For 14 point defects in crystals that contain carbon we calculated the substitution energy, distance to the site's neighbours and change in volume per atom with HSE06 in the unnamed plane-wave code, and the results are in the table below.

| crystal | crystal structure | defect | substitution energy (eV) | mean distance to neighbours (Å) | change in volume (%) |
|---|---|---|---|---|---|
| CN | Pnnm | Se-doped, cell of 64 atoms | 9.50 | 1.9124 | 3.37 |
| Y2C3N6 | C2/m | Ga-doped, cell of 33 atoms | 3.87 | 1.7230 | 2.22 |
| SiC | P6_3mc | Nb-doped, cell of 32 atoms | 3.63 | 2.0415 | 2.68 |
| Nb2WSi3C6 | P3m1 | Ge-doped, cell of 48 atoms | 3.46 | 2.1949 | 3.19 |
| CaC2 | C2/m | Si-doped, cell of 72 atoms | 2.47 | 1.6662 | 1.14 |
| Sc4C3 | I-43d | Y-doped, cell of 56 atoms | 0.83 | 2.3732 | 1.04 |
| Y2CS | R-3m | Si-doped, cell of 28 atoms | 0.69 | 2.7291 | 3.64 |
| Ti3AlC | Pm-3m | Cd-doped, cell of 35 atoms | 0.61 | 2.9896 | 0.56 |
| Nb2GaC | P6_3/mmc | Si-doped, cell of 32 atoms | 0.12 | 2.9498 | −0.60 |
| Mo2C | P-31m | B-doped, cell of 27 atoms | 0.09 | 2.1248 | 0.61 |
| Si4GeC2 | R3m | As-doped, cell of 42 atoms | 0.04 | 2.3105 | 0.20 |
| Ti2GaC | P6_3/mmc | Si-doped, cell of 32 atoms | −0.17 | 2.9152 | −0.86 |
| Hf8CN4 | R-3m | O-doped, cell of 26 atoms | −0.80 | 2.2784 | −0.07 |
| Y3SnC | Pm-3m | O-doped, cell of 35 atoms | −3.79 | 2.4459 | −1.10 |

On the whole, the substitution energy and the change in volume per atom go up together: a higher substitution energy tends to come with a larger change in volume per atom. The trend breaks for Ga-doped Y2C3N6 and Si-doped Y2CS. Ga-doped Y2C3N6 has a substitution energy of 3.87 eV and Si-doped Y2CS one of 0.69 eV, yet the change in volume per atom is 2.22 % for Ga-doped Y2C3N6 and 3.64 % for Si-doped Y2CS, so smaller for Ga-doped Y2C3N6.

Si-doped Nb2GaC and As-doped Si4GeC2 are a further case. With a substitution energy of 0.12 eV against 0.04 eV, Si-doped Nb2GaC has the higher substitution energy, and still its change in volume per atom is smaller: −0.60 % for Si-doped Nb2GaC, 0.20 % for As-doped Si4GeC2. Of all crystals in the table, Se-doped CN has the highest substitution energy (9.50 eV) and O-doped Y3SnC the lowest substitution energy (−3.79 eV). All defects here are neutral. Their energies assume that atoms are exchanged with the pure elements.